The table lists volume per atom and elastic constant C12 for 13 crystals of space group P-3m1. All values were calculated at the r2SCAN level with VASP.

| crystal | volume per atom (Å³) | C12 (GPa) |
|---|---|---|
| Nb4W5 | 16.7 | 195.80 |
| Ta2NbP3 | 16.1 | 109.46 |
| AlGaCu2O4 | 10.4 | 87.32 |
| MgCdS2 | 19.1 | 60.20 |
| Cd3SeS2 | 21.2 | 54.19 |
| MgCdSe2 | 21.9 | 53.02 |
| MgCdTe2 | 27.4 | 42.25 |
| SrCd2P2 | 24.0 | 36.38 |
| GeSn | 29.0 | 35.68 |
| SrCd2As2 | 26.0 | 33.79 |
| Pb6SeS5 | 27.1 | 30.30 |
| SnPb2S3 | 26.0 | 30.15 |
| SrMg2Bi2 | 32.2 | 22.14 |

Crystals with a larger volume per atom tend to have a lower elastic constant C12. GeSn departs from the tendency relative to SnPb2S3: volume per atom 29.0 Å³ against 26.0 Å³, elastic constant C12 35.68 GPa against 30.15 GPa. Its elastic constant C12 is thus higher although its volume per atom is larger.